For 7 crystals that contain tellurium, the band gap and density were calculated with r2SCAN, using the unnamed plane-wave code. The values are collected below.

```
crystal  structure  band gap (eV)  density (g/cm³)
HgTe         I-4m2            0.0             9.73
TeO2      fluorite            1.0             6.98
LaCuTe2       R-3m            1.0             6.49
BaTe       WC type            1.9             4.99
BaTe     rock salt            2.0             4.99
SrCaTe2       R-3m            2.0             4.54
BaTe      P6_3/mmc            2.4             4.07
```

In most cases a crystal whose density is higher than another's has a band gap that is smaller. Split by whether they contain barium, the crystals give mean densities of 4.68 g/cm³ (the 3 that do) and 6.94 g/cm³ (the rest).